### Crystals of two elements: Young's modulus, transverse speed of sound, density and formation energy

None of the values below were measured. The Young's modulus, transverse speed of sound, density and formation energy of these 9 crystals of two elements were calculated with SevenNet-l3i5 in SevenNet.

```
crystal         Young's modulus (GPa)  transverse speed of sound (km/s)  density (g/cm³)  formation energy (eV/atom)
CoCu (R-3m)                       188                             2.809             8.87                       0.125
FeCu3 (P4/mmm)                    130                             2.339             8.56                       0.073
FeRu (C2/m)                       265                             3.052            10.63                       0.037
Si3Ge7 (Imm2)                      91                             2.841             4.35                       0.001
WAs2 (I4/mcm)                     143                             2.201            10.89                      -0.009
RuRe5 (P-62m)                     229                             2.071            19.15                      -0.050
Fe2Ni5 (C2/m)                     178                             2.784             8.75                      -0.078
Ti3Ni2 (P-3m1)                     67                             2.077             5.55                      -0.179
GeO2 (P3_221)                      64                             2.540             4.02                      -1.615
```

Where the Young's modulus is higher, the density is mostly higher too. CoCu and WAs2 go against this tendency. CoCu has the higher Young's modulus (188 GPa against 143 GPa), yet its density is lower than that of WAs2: 8.87 g/cm³ compared with 10.89 g/cm³.